Here we report the mean nearest-neighbour distance and density of states near the Fermi level for 12 films with (100) faces, all calculated with vdW-DF-C09 using SIESTA 5.4.2.

\begin{tabular}{lrrrr}
\hline
crystal & crystal structure & film & mean nearest-neighbour distance (Å) & DOS within 0.2 eV of the Fermi level (states/eV per atom) \\
\hline
La3Al2Ga3Sn(100) & – & 13 Å, Sn at the surface & 2.86 & 0.9 \\
VO2(100) & – & 11 Å, O at the surface & 1.85 & 0.5 \\
Ga5Sb3P2(100) & – & 14 Å, P at the surface & 2.65 & 0.4 \\
V5S2O8(100) & – & 11 Å, S at the surface & 1.90 & 0.5 \\
Ga5Bi2Sb3(100) & – & 14 Å, Bi at the surface & 2.85 & 0.4 \\
Ga5Sb3As2(100) & – & 14 Å, As at the surface & 2.71 & 0.4 \\
Ni2Cu5(100) & C2/m & 8.2 Å & 2.45 & 0.7 \\
GaSb(100) & – & 14 Å, Sb at the surface & 2.83 & 0.5 \\
ZrMoTe8(100) & P422 & 6.5 Å & 2.86 & 0.8 \\
Ni2Pt(100) & Immm & 6.7 Å & 2.47 & 1.7 \\
V5Se2O8(100) & – & 11 Å, Se at the surface & 1.92 & 0.5 \\
RuO2(100) & rutile & 4.5 Å & 1.90 & 0.9 \\
\hline
\end{tabular}

With mean nearest-neighbour distances of 2.45 Å and 2.47 Å, Ni2Cu5(100) and Ni2Pt(100) are almost alike in this respect. Their densities of states near the Fermi level, 0.7 states/eV per atom and 1.7 states/eV per atom, are not. The mean nearest-neighbour distance and the density of states near the Fermi level show no clear relation in this table.